We calculated the mean nearest-neighbour distance, density and minimum direct gap for 10 crystals that contain aluminium with PBE in VASP 6.6.1. The results are given in the table. The mean atomic mass needed no calculation of the kind described above, since it followed from the formula alone.

```
crystal,structure,mean nearest-neighbour distance (Å),density (g/cm³),mean atomic mass (u),minimum direct gap (eV)
AlBi3O6,R3,2.075,8.51,74.99,2.54
LuAlBi2O6,R3,2.016,7.32,71.59,3.15
Sr2NbAlO6,P4/mmm,2.102,5.27,39.11,1.15
AlGa4As5,R3m,2.487,4.76,68.05,0.36
AlGaSbAs,P3m1,2.556,4.54,73.35,0.15
AlBAs2,R3m,2.199,4.16,46.91,0.44
Y2VAlO7,Cm,1.839,3.85,33.43,2.70
CsAlSiO4,P6_3,1.873,3.59,36.00,4.69
Al6As5P,Cm,2.442,3.40,47.29,1.72
NaAlO2,Pna2_1,1.918,2.67,20.49,3.86
```

At one end of the range stood AlGaSbAs, with a mean nearest-neighbour distance of 2.556 Å, the largest mean nearest-neighbour distance in the table. At the other end stood Y2VAlO7, with 1.839 Å. As a rule, though not without exceptions, the crystals with the larger minimum direct gap were those with the smaller mean nearest-neighbour distance. One exception was NaAlO2. Its minimum direct gap of 3.86 eV was larger than the 2.70 eV of Y2VAlO7, but its mean nearest-neighbour distance of 1.918 Å was larger than the 1.839 Å of Y2VAlO7.